Collected below are the lattice parameter a and minimum optical phonon frequency of 11 crystals with the Heusler structure, obtained from PET-OMAD-S calculations carried out with UPET.

```
crystal   a (Å)  min. optical phonon at Γ (cm⁻¹)
TiGaNi2  5.8120                            119.9
LiCuPd2  5.9054                            144.1
HfGaNi2  6.0055                            118.5
Ga2CuIr  6.0101                             73.5
ZrGaNi2  6.0332                            102.1
TiTaCu2  6.1155                            118.7
LiAg2Si  6.1669                             99.0
LiCdAg2  6.4669                             94.3
ScInPd2  6.4825                             94.1
SrCdHg2  7.3618                             60.1
SrCaHg2  7.6455                             49.6
```

Within this set, LiCuPd2 shows the highest minimum optical phonon frequency and SrCaHg2 the lowest. A higher minimum optical phonon frequency generally goes along with a smaller lattice parameter a in this table.

Counter to this trend, the minimum optical phonon frequency of LiAg2Si (99.0 cm⁻¹) is higher than that of Ga2CuIr (73.5 cm⁻¹), and yet the lattice parameter a of LiAg2Si (6.1669 Å) is larger than that of Ga2CuIr (6.0101 Å). Along TiGaNi2 119.9 cm⁻¹, ZrGaNi2 102.1 cm⁻¹, HfGaNi2 118.5 cm⁻¹, where only one element changes as one goes down its group, the minimum optical phonon frequency follows no single direction.